# Density and volume per atom for a set of crystals of two elements

Calculations with VASP at the PW91 level have now been completed for 15 crystals of two elements, and the table gives their density and volume per atom.

```
crystal	structure	density (g/cm³)	volume per atom (Å³)
WC	WC type	15.34	10.60
TaN	NiAs type	14.77	10.96
Cu3Au	Cu3Au type	11.84	13.59
CuPt	P4/nmm	15.40	13.94
Eu2O3	P-3m1	7.96	14.69
TiPt	CsCl type	12.50	16.14
TiO	P4/mmm	3.20	16.58
ScF3	ReO3 type	2.52	16.79
TaF3	ReO3 type	5.63	17.55
InPd	CsCl type	10.14	18.11
TaSe2	CdI2 type	7.81	24.01
Mg3Sb2	P-3m1	3.95	26.62
PbS	rock salt	7.34	27.07
PbTe	rock salt	7.86	35.36
CsMg3	Pmm2	2.25	37.97
```

Ranked by volume per atom, CsMg3 stands at the top with 37.97 Å³ and WC at the bottom with 10.60 Å³. With some exceptions, the crystals whose density is higher show a smaller volume per atom.

Against this trend, PbTe has a higher density than ScF3 (7.86 g/cm³ and 2.52 g/cm³), but its volume per atom of 35.36 Å³ is larger than the 16.79 Å³ of ScF3. Mean atomic mass decides the comparison here: 167 u for PbTe against 25 u for ScF3. Density is that mass divided by the volume per atom, so PbTe ends up denser even though its volume per atom is larger. Close in density, at 7.81 g/cm³ and 7.86 g/cm³, TaSe2 and PbTe still lie well apart in volume per atom, with 24.01 Å³ and 35.36 Å³.